## Crystals of space group I2_12_12_1 compared by effective hole mass, density, effective electron mass and lattice parameter a

For 7 crystals of space group I2_12_12_1, the table gives effective hole mass, density, effective electron mass and lattice parameter a. The values come from HSE06 calculations that I run in the unnamed code.

```
crystal,hole mass (mₑ),density (g/cm³),electron mass (mₑ),a (Å)
Zn2HgS3,0.393,6.046,0.14,3.9380
MgSiSbAs,0.215,3.894,0.19,6.0727
LiInSeS,0.526,3.947,0.27,5.7864
Al3AgAsPTe2,0.634,4.406,0.38,5.7879
SbNO,3.642,4.088,0.46,5.3534
AsNO,2.278,3.857,0.49,4.8131
PNO,2.052,2.665,0.78,4.4906
```

Crystals with a higher density mostly have a smaller effective electron mass, though not without exception. Against this tendency, Al3AgAsPTe2 has a higher density than MgSiSbAs (4.406 g/cm³ against 3.894 g/cm³) and yet a larger effective electron mass (0.38 mₑ against 0.19 mₑ). Take PNO 2.665 g/cm³, AsNO 3.857 g/cm³, SbNO 4.088 g/cm³: one element moves down its group, and each step raises the density. The crystals that contain oxygen (3 of them) have a mean density of 3.537 g/cm³, the others one of 4.573 g/cm³. Compare MgSiSbAs and AsNO. Their density is nearly equal, 3.894 g/cm³ against 3.857 g/cm³, yet the effective electron mass is 0.19 mₑ for the one and 0.49 mₑ for the other.